Degree of spin polarisation near the Fermi level, net spin moment per atom and density of states near the Fermi level across crystals of two elements

For 10 crystals of two elements we calculated the degree of spin polarisation near the Fermi level, net spin moment per atom and density of states near the Fermi level with LDA in Quantum ESPRESSO, and the table collects those values. Just so it's clear, the relaxation of the structures was done earlier, with PBEsol. Keep in mind that the mean atomic mass comes from the formula, not from the calculations.

| crystal | structure | degree of spin polarisation (%) | mean atomic mass (u) | net moment per atom (μB) | DOS within 0.2 eV of the Fermi level (states/eV per atom) |
|---|---|---|---|---|---|
| CrPb2 | P6_222 | 7 | 155.47 | 1.325 | 0.7 |
| Ni3Ag4 | I4/mmm | 40 | 86.79 | 0.138 | 0.9 |
| ZrFe2 | cubic Laves | 16 | 67.64 | 0.952 | 1.0 |
| CrGe | P2_13 | 11 | 62.31 | 0.163 | 1.2 |
| CoCu | R-3m | 66 | 61.24 | 0.773 | 1.0 |
| CoNi2 | CdI2 type | 74 | 58.77 | 0.992 | 1.2 |
| Fe2Ni | CdI2 type | 48 | 56.79 | 1.843 | 1.4 |
| Fe3Ni | Fm-3m | 62 | 56.56 | 2.095 | 1.2 |
| Fe4Ni | I4/mmm | 44 | 56.41 | 2.135 | 1.3 |
| Fe4N | Pm-3m | 31 | 47.48 | 1.506 | 1.1 |

Now compare mean atomic mass with net spin moment per atom: crystals with a higher mean atomic mass mostly have a smaller net spin moment per atom. Not every crystal fits, though. CrPb2 has a mean atomic mass of 155.47 u against 62.31 u for CrGe, but its net spin moment per atom, at 1.325 μB, is larger than the 0.163 μB of CrGe.

We can write down one more exception with Fe3Ni and Fe4N. The mean atomic mass is higher for Fe3Ni, 56.56 u compared with 47.48 u for Fe4N. For net spin moment per atom, though, the value of Fe3Ni, 2.095 μB, is larger than the value of Fe4N, 1.506 μB. The net spin moment per atom spans from 0.138 μB for Ni3Ag4 up to 2.135 μB for Fe4Ni. Averaged over the 5 crystals that contain iron, the net spin moment per atom is 1.706 μB, while the others come to 0.678 μB.